Table of volume per atom, shear modulus and bulk modulus for crystals of space group P-6m2

We calculated the volume per atom, shear modulus and bulk modulus of 6 crystals of space group P-6m2 with r2SCAN, using VASP 6.6.1, and collected the results in the table below. The mean atomic mass is not a calculated result. It follows directly from the formula.

```
crystal     mean atomic mass (u)  volume per atom (Å³)  shear modulus (GPa)  bulk modulus (GPa)
OsRe7                        187                14.609                196.3                 402
InAu2Sn                      157                22.510                 22.5                  88
Ba2Ag2BiSb                   137                32.651                 26.5                  41
KHfPBr2                       82                30.891                  9.4                  42
BaAlGa                        78                29.977                 28.4                  40
Ga2CuAgO4                     47                11.498                 57.5                 169
```

Of all the crystals listed, OsRe7 has the highest shear modulus at 196.3 GPa, while KHfPBr2 has the lowest at 9.4 GPa. There is a tendency for a larger volume per atom to come with a lower shear modulus, with some exceptions. For OsRe7 against Ga2CuAgO4 it works the other way: the larger volume per atom belongs to OsRe7 (14.609 Å³ against 11.498 Å³), but the shear modulus of OsRe7 is higher (196.3 GPa against 57.5 GPa).